For 10 crystals of three elements, the maximum zone-centre phonon frequency without LO shift, formation energy and Young's modulus were calculated with vdW-DF-cx using SIESTA 5.4.2, and the results are collected in the following table.

\begin{tabular}{lrrrr}
\hline
crystal & structure & max. phonon at Γ, no LO shift (cm⁻¹) & formation energy (eV/atom) & Young's modulus (GPa) \\
\hline
Cs3BrCl2 & Immm & 118.17 & -2.31 & 16.5 \\
BaMgGe & half-Heusler & 189.81 & -0.44 & 25.3 \\
ScPdAs & half-Heusler & 227.04 & -1.05 & 105.1 \\
KHgCl3 & cubic perovskite & 278.18 & -1.59 & 36.1 \\
ZrTiGe2 & P4/mmm & 280.12 & -0.62 & 106.1 \\
Hg2PI & R3m & 301.59 & -0.21 & 18.6 \\
GaInS2 & P-6m2 & 340.78 & -0.74 & 50.4 \\
CaAl2S4 & spinel & 404.41 & -1.56 & 36.2 \\
Ta2VP3 & P-6 & 424.45 & -0.32 & 137.8 \\
W2MoO9 & Cmmm & 967.02 & -2.13 & 277.2 \\
\hline
\end{tabular}

- A higher maximum zone-centre phonon frequency without LO shift usually goes together with a higher Young's modulus in this table.
- The comparison of Hg2PI with ScPdAs runs against this pattern. Although Hg2PI has a higher maximum zone-centre phonon frequency without LO shift (301.59 cm⁻¹ versus 227.04 cm⁻¹), its Young's modulus of 18.6 GPa is lower than that of ScPdAs (105.1 GPa).
- In this set, W2MoO9 stands at the top in Young's modulus, with 277.2 GPa, and Cs3BrCl2 at the bottom, with 16.5 GPa.